## Calculated maximum gap near the Fermi level and maximum atomic spin moment of point defects in crystals that contain selenium

The following table contains calculated maximum gap near the Fermi level and maximum atomic spin moment for 9 point defects in crystals that contain selenium. All calculations used HISS and were run in the unnamed plane-wave code.

```
crystal,crystal structure,defect,max. gap near the Fermi level (eV),max. spin moment of an atom (μB)
GaCuSe2,I-42d,"W-doped, cell of 32 atoms",1.223,0.7
Cu2ZnSnSe4,I-42m,"Nb-doped, cell of 40 atoms",1.461,0.8
MgSe,R3m,"P-doped, cell of 24 atoms",2.720,0.5
Cu3PSe4,I-42m,"Mo-doped, cell of 40 atoms",1.055,0.9
Sc2Se3,R-3,"Hf-doped, cell of 40 atoms",1.306,0.3
CdHg2Se2S,Cmc2_1,"As-doped, cell of 36 atoms",0.565,0.4
MgPSe3,–,"Bi-doped, sheet, cell of 40 atoms",1.503,0.3
SrAgBiSe3,P2_1/m,"Sn-doped, cell of 24 atoms",0.705,0.2
Bi2SeO2,I4/mmm,"Si-doped, cell of 25 atoms",0.665,1.0
```

The data do not reveal any clear connection between the maximum gap near the Fermi level and the maximum atomic spin moment. The maximum gap near the Fermi level ranges from 0.565 eV for As-doped CdHg2Se2S to 2.720 eV for P-doped MgSe.